## Table of Poisson's ratio and longitudinal speed of sound: crystals of space group P4/mmm

Calculated values of Poisson's ratio and longitudinal speed of sound follow for 14 crystals of space group P4/mmm. Method: PET-OMAD-S. Program: UPET.

```
crystal     Poisson's ratio  longitudinal speed of sound (km/s)
Ti2TaAl5               0.23                                6.23
Be2PtRu                0.30                                5.36
Al5Ag3                 0.39                                4.60
Li6MgZn                0.33                                4.55
Sr2CaSbN               0.18                                4.88
LuAl2InAs4             0.34                                4.16
TaRh2Ir                0.25                                5.51
Al2CuRu                0.27                                6.26
YMg2SbC                0.19                                5.86
TaPtSi2                0.38                                4.72
CsSnICl2               0.32                                2.91
TiNbC2                 0.24                                8.48
ZrTiTaAl5              0.25                                5.89
PbBi                   0.41                                2.33
```

The Poisson's ratio ranges from 0.18 for Sr2CaSbN to 0.41 for PbBi. On the whole, the longitudinal speed of sound is lower where the Poisson's ratio is higher.

One exception: Al2CuRu has a higher Poisson's ratio than Sr2CaSbN, 0.27 against 0.18, but a higher longitudinal speed of sound, 6.26 km/s against 4.88 km/s. Taking the 3 crystals that contain titanium, the Poisson's ratio averages 0.24, against 0.31 for the remainder.